For 13 crystals of space group Pm-3n, the formation energy, shear modulus and Debye temperature come from calculations with r2SCAN in the unnamed plane-wave code. The table collects them.

| crystal | formation energy (eV/atom) | shear modulus (GPa) | elastic Debye temperature (K) |
|---|---|---|---|
| V3Si | -0.508 | 42 | 387.4 |
| Nb3Ir | -0.491 | 110 | 400.2 |
| Nb3Sb | -0.367 | 86 | 388.4 |
| Mo3Si | -0.331 | 141 | 537.0 |
| Zr3Al | -0.266 | 51 | 352.8 |
| V3Ni | -0.168 | 104 | 551.7 |
| Mo3Ge | -0.158 | 129 | 483.7 |
| Cr3Si | -0.156 | 171 | 739.4 |
| AlW3 | -0.084 | 155 | 419.5 |
| Nb3Ni | -0.071 | 84 | 411.3 |
| Fe3As | -0.031 | 67 | 412.4 |
| TiMo3 | 0.007 | 72 | 380.8 |
| AgMo3 | 0.432 | 57 | 314.2 |

As a tendency, the Debye temperature is higher in crystals whose shear modulus is higher. Nb3Sb and Fe3As go against this. Nb3Sb has a higher shear modulus (86 GPa against 67 GPa), yet its Debye temperature is lower (388.4 K against 412.4 K). The highest shear modulus belongs to Cr3Si, at 171 GPa. The lowest belongs to V3Si, at 42 GPa.